Maximum atomic spin moment and mean nearest-neighbour distance across crystals that contain europium

Here are 15 crystals that contain europium, each with its maximum atomic spin moment and mean nearest-neighbour distance. The numbers come from calculations with PBE, run in VASP 6.6.1.

| crystal | structure | max. spin moment of an atom (μB) | mean nearest-neighbour distance (Å) |
|---|---|---|---|
| EuTe | rock salt | 6.62 | 3.2604 |
| EuCd2SbAs | P-3m1 | 6.60 | 2.9055 |
| NaEuZn2 | P4/mmm | 6.57 | 3.1859 |
| Sr3EuSi8 | R32 | 6.56 | 2.6704 |
| EuZnAlP2 | P2/m | 6.55 | 2.5434 |
| LaEuAl8 | Cmmm | 6.54 | 2.7501 |
| EuAl2Si2 | P-3m1 | 6.50 | 2.6271 |
| EuPd2Ge2 | P4/nmm | 6.49 | 2.6826 |
| Eu2ZnSe3 | I4/mmm | 6.49 | 2.9513 |
| EuTa2O6 | P4/mmm | 6.49 | 2.0610 |
| EuGaNi2Si | I4mm | 6.44 | 2.4911 |
| EuCo2Si2 | I4/mmm | 6.40 | 2.4394 |
| EuCuO2 | R-3m | 6.11 | 1.9489 |
| EuBi2IO4 | P4/mmm | 6.02 | 2.4683 |
| EuBi2ClO4 | P4/mmm | 6.01 | 2.4268 |

The maximum atomic spin moment spans a range from 6.01 μB for EuBi2ClO4 to 6.62 μB for EuTe. As a rule, the maximum atomic spin moment is larger where the mean nearest-neighbour distance is larger. The tendency does not hold for Eu2ZnSe3 and Sr3EuSi8. Of the two, Eu2ZnSe3 has the larger mean nearest-neighbour distance, at 2.9513 Å compared with 2.6704 Å. But its maximum atomic spin moment of 6.49 μB is smaller than the 6.56 μB of Sr3EuSi8. EuPd2Ge2 and EuZnAlP2 also go against the trend. EuPd2Ge2 has the larger mean nearest-neighbour distance, at 2.6826 Å against 2.5434 Å. Yet its maximum atomic spin moment of 6.49 μB is smaller than the 6.55 μB of EuZnAlP2. On average, the maximum atomic spin moment is 6.16 μB for the 4 crystals that contain oxygen. For the rest, it is 6.52 μB.